Using r2SCAN+rVV10 in the unnamed plane-wave code, we calculated the band gaps of 12 crystals of three elements, and the results are listed below. Unlike the other columns, the mean atomic mass comes straight from the formula rather than from the calculations.

| crystal | structure | band gap (eV) | mean atomic mass (u) |
|---|---|---|---|
| SrSnO3 | I4/mcm | 2.67 | 50.9 |
| ZnSiN2 | Pna2_1 | 3.89 | 30.4 |
| LiGaO2 | R-3m | 4.91 | 27.2 |
| BiVO4 | I4_1/a | 2.37 | 54.0 |
| CaV2O6 | C2/m | 3.16 | 26.4 |
| PbIF | P4/nmm | 2.14 | 117.7 |
| BaTiO3 | R3m | 2.74 | 46.6 |
| ZrSnI6 | R-3 | 1.20 | 121.4 |
| BaTiO3 | Amm2 | 2.56 | 46.6 |
| K2WO4 | C2/m | 5.22 | 46.6 |
| CsPbBr3 | Pnma | 3.25 | 116.0 |
| SrMgF4 | Cmc2_1 | 7.74 | 31.3 |

There is a general tendency for the mean atomic mass to be lower in crystals whose band gap is larger. Counterexample: K2WO4, band gap 5.22 eV, mean atomic mass 46.6 u, against CaV2O6, band gap 3.16 eV, mean atomic mass 26.4 u. The band gap is larger for K2WO4, the mean atomic mass higher. A further exception is CsPbBr3 compared with BaTiO3 (Amm2). Its band gap is larger, 3.25 eV against 2.56 eV, but its mean atomic mass of 116.0 u is higher than the 46.6 u of BaTiO3 (Amm2). Of all entries, SrMgF4 has the largest band gap at 7.74 eV, and ZrSnI6 has the smallest band gap at 1.20 eV.